Crystals of space group Fm-3m that contain carbon: elastic constant C44, elastic constant C11 and lattice parameter a

We calculated the elastic constant C44, elastic constant C11 and lattice parameter a of 9 crystals of space group Fm-3m that contain carbon with PET-OMat-S, using UPET. The results are shown in the table below.

```
crystal,C44 (GPa),C11 (GPa),a (Å)
Ni6Cu2C,89.0,268,7.231
In2Ni6C,70.1,138,7.584
Ta8Si7C,26.9,312,10.183
Y2Sc6CN,29.0,97,9.376
NbW7C8,140.9,728,8.788
Sc6Al2CN,83.4,217,8.930
Zn2Ni6C,91.4,259,7.298
Lu2Sc6CN,35.7,107,9.336
Sc6Cr2CN,49.9,171,8.958
```

Of all the crystals in the table, NbW7C8 has the highest elastic constant C44, at 140.9 GPa, and Ta8Si7C has the lowest elastic constant C44, at 26.9 GPa. As a rule, crystals with a higher elastic constant C44 have a smaller lattice parameter a, though the rule does not hold in every case. One exception is given by NbW7C8 and Ni6Cu2C, with values of elastic constant C44 of 140.9 GPa and 89.0 GPa and values of lattice parameter a of 8.788 Å and 7.231 Å. Here the crystal with the higher elastic constant C44, NbW7C8, has the larger lattice parameter a. Taking the mean elastic constant C44 over the 4 crystals that contain scandium gives 49.5 GPa. For the remaining crystals, the mean is 83.7 GPa. These results say nothing about whether each crystal can be made in practice. A few of them exist only on paper.